The table below lists the maximum shift of a host atom and defect formation energy of 13 hydrogen interstitials, calculated with PBE in VASP 6.6.1.

```
crystal    crystal structure                                                                      defect  max. shift of a host atom (Å)  defect formation energy (eV)
Li2TaNbO6                 R3                                            H interstitial, cell of 41 atoms                           0.28                          1.16
Al3PN2                  P3m1                                            H interstitial, cell of 25 atoms                           0.17                          0.35
ZnAl2O4               spinel                                            H interstitial, cell of 29 atoms                           0.04                          2.93
GaInN2                  P3m1    H interstitial, −1% biaxial strain in the (0001) plane, cell of 37 atoms                           0.60                          1.10
Si2GeSn                 P3m1                                            H interstitial, cell of 37 atoms                           0.47                          1.04
LiMgN                   Imm2   H interstitial, −2.4% biaxial strain in the (110) plane, cell of 25 atoms                           0.05                          1.80
BaZrO3                I4/mcm                                            H interstitial, cell of 31 atoms                           0.35                          2.15
WSn3S8                  R-3m                                            H interstitial, cell of 25 atoms                           0.36                         −0.38
Ga2AsP                 P-4m2     H interstitial, +1% biaxial strain in the (001) plane, cell of 33 atoms                           0.47                          1.66
InN                   I4/mmm  H interstitial, −0.75% biaxial strain in the (001) plane, cell of 33 atoms                           0.25                          0.93
GaInO3                   R32                                            H interstitial, cell of 41 atoms                           0.24                          0.97
AlInO3                   R3c                                            H interstitial, cell of 41 atoms                           0.15                          1.88
CaN2                  I4/mmm                                            H interstitial, cell of 25 atoms                           0.18                          0.86
```

No clear relation between maximum shift of a host atom and defect formation energy is apparent in this table. The 3 crystals that contain gallium have a mean maximum shift of a host atom of 0.44 Å, compared with 0.23 Å for the remaining ones. Defect energies are given for neutral defects, taking the pure elements as the source and sink of exchanged atoms.